**Calculated elastic constant C33, elastic constant C11 and band gap for crystals of space group I-4m2**

For 14 crystals of space group I-4m2 we calculated the elastic constant C33, elastic constant C11 and band gap with PBEsol in VASP, and the results are gathered in the table below.

| crystal | C33 (GPa) | C11 (GPa) | band gap (eV) |
|---|---|---|---|
| Hg3Te2Se | 53.1 | 69.37 | 0.0 |
| TaVO4 | 153.1 | 385.72 | 0.0 |
| Ga3P2N | 151.7 | 202.29 | 0.2 |
| Si5Ge | 150.1 | 177.89 | 0.4 |
| GaIn2Bi2P | 64.0 | 73.24 | 0.0 |
| KMnAuS2 | 51.6 | 78.99 | 0.1 |
| Mg2Cd3TeS4 | 59.1 | 86.16 | 0.9 |
| NbMnO4 | 157.5 | 332.66 | 0.0 |
| Ga3In2As4P | 100.0 | 120.74 | 0.2 |
| ZrNiRuSi2 | 338.8 | 298.72 | 0.0 |
| Mg2Zn3SeS4 | 90.9 | 110.49 | 2.3 |
| Al5As3P2 | 115.1 | 142.32 | 1.3 |
| InAgAu2 | 149.7 | 151.05 | 0.0 |
| Mg3Be2Se4S | 96.8 | 100.14 | 2.6 |

The elastic constant C33 and the elastic constant C11 broadly move together here, with a higher elastic constant C33 typically paired with a higher elastic constant C11. One exception to this is ZrNiRuSi2, which has a higher elastic constant C33 than TaVO4 (338.8 GPa against 153.1 GPa), yet its elastic constant C11 of 298.72 GPa is lower than the 385.72 GPa of TaVO4. The highest elastic constant C33 in the table belongs to ZrNiRuSi2 (338.8 GPa), and the lowest to KMnAuS2 (51.6 GPa). A similar elastic constant C33 does not guarantee a similar elastic constant C11, as TaVO4 and Ga3P2N show. Their elastic constant C33 values are 153.1 GPa and 151.7 GPa, but their elastic constant C11 values are 385.72 GPa and 202.29 GPa. Splitting the table helps here: the 4 crystals that contain sulfur reach a mean elastic constant C33 of 74.6 GPa, and the remaining ones 143.3 GPa. Not every crystal here is necessarily one that can be made. Calculations of this kind do not settle that question, and some entries exist only on paper.